### Calculated change in volume per atom and distance to the site's neighbours of point defects in crystals that contain germanium

Here are 14 point defects in crystals that contain germanium with their change in volume per atom and distance to the site's neighbours. Every value comes from a SevenNet-l3i5 calculation run in SevenNet.

| crystal | crystal structure | defect | change in volume (%) | mean distance to neighbours (Å) |
|---|---|---|---|---|
| Si3Ge3N8 | P-6 | Sb-doped, cell of 28 atoms | 4.191 | 2.0099 |
| Si3GeO8 | Cmmm | 12.5% N | 2.155 | 1.8214 |
| SiGePbC | P3m1 | 11.1% Sb | 2.076 | 2.5916 |
| ZnGeAs2 | I-42d | Cd-doped, cell of 32 atoms | 1.438 | 2.6318 |
| MgZnGe2O6 | R3 | 12.5% Ga | 0.895 | 2.0074 |
| Ca2Ge | I4/mmm | K-doped, +1.5% biaxial strain in the (001) plane, cell of 24 atoms | 0.688 | 3.2776 |
| SiGe6 | Cm | 8.33% Ga | 0.621 | 2.4668 |
| SiGe3 | R3m | As-doped, cell of 28 atoms | 0.233 | 2.5335 |
| Si5Ge3 | Pm | P-doped, cell of 32 atoms | 0.079 | 2.4114 |
| Y4Ge3 | I-43d | 16.7% As | -0.513 | 3.0863 |
| BeCu2GeSe4 | I-42m | P-doped, cell of 32 atoms | -0.931 | 2.2649 |
| Hf3Ge2 | P4/mbm | V-doped, cell of 30 atoms | -1.141 | 2.7194 |
| MgCoGeO4 | Imma | Al-doped, cell of 28 atoms | -1.702 | 1.9517 |
| Ge5Sn3 | Pm | 16.7% Ga | -2.721 | 2.5159 |

Whatever the distance to the site's neighbours, the change in volume per atom seems to go its own way in this table. With 2.4668 Å and 2.5159 Å, SiGe6 with 8.33% Ga and Ge5Sn3 with 16.7% Ga are almost twins in distance to the site's neighbours. Their change in volume per atom is another matter: 0.621 % for SiGe6 with 8.33% Ga, -2.721 % for Ge5Sn3 with 16.7% Ga.